Crystals of space group P6_222: lattice parameter c and longitudinal speed of sound

Below are the lattice parameter c and longitudinal speed of sound of 11 crystals of space group P6_222. They were calculated with VASP 6.6.1, using PBEsol.

```json
[
  {"crystal": "ZnTe", "c (Å)": 9.575, "longitudinal speed of sound (km/s)": 3.85},
  {"crystal": "WPb2", "c (Å)": 7.553, "longitudinal speed of sound (km/s)": 3.24},
  {"crystal": "WSn2", "c (Å)": 7.442, "longitudinal speed of sound (km/s)": 4.51},
  {"crystal": "WSi2", "c (Å)": 6.607, "longitudinal speed of sound (km/s)": 6.68},
  {"crystal": "MoSi2", "c (Å)": 6.570, "longitudinal speed of sound (km/s)": 8.26},
  {"crystal": "NbSi2", "c (Å)": 6.568, "longitudinal speed of sound (km/s)": 8.20},
  {"crystal": "TaSi2", "c (Å)": 6.555, "longitudinal speed of sound (km/s)": 6.61},
  {"crystal": "TiSi2", "c (Å)": 6.542, "longitudinal speed of sound (km/s)": 8.73},
  {"crystal": "VSi2", "c (Å)": 6.319, "longitudinal speed of sound (km/s)": 9.14},
  {"crystal": "CrSi2", "c (Å)": 6.316, "longitudinal speed of sound (km/s)": 9.17},
  {"crystal": "TiO2", "c (Å)": 6.275, "longitudinal speed of sound (km/s)": 6.57}
]
```

A larger lattice parameter c generally went together with a lower longitudinal speed of sound. MoSi2 was an exception when compared with TiO2. Its lattice parameter c was larger, 6.570 Å against 6.275 Å, and yet its longitudinal speed of sound was higher, 8.26 km/s against 6.57 km/s.

The highest longitudinal speed of sound was found for CrSi2, at 9.17 km/s. The lowest longitudinal speed of sound belonged to WPb2, at 3.24 km/s. The lattice parameter c of CrSi2 (6.316 Å) was close to that of TiO2 (6.275 Å). Their longitudinal speed of sound, however, was clearly different, at 9.17 km/s and 6.57 km/s. For VSi2 9.14 km/s, NbSi2 8.20 km/s, TaSi2 6.61 km/s, in which one element moved down its group, the longitudinal speed of sound went down at every step.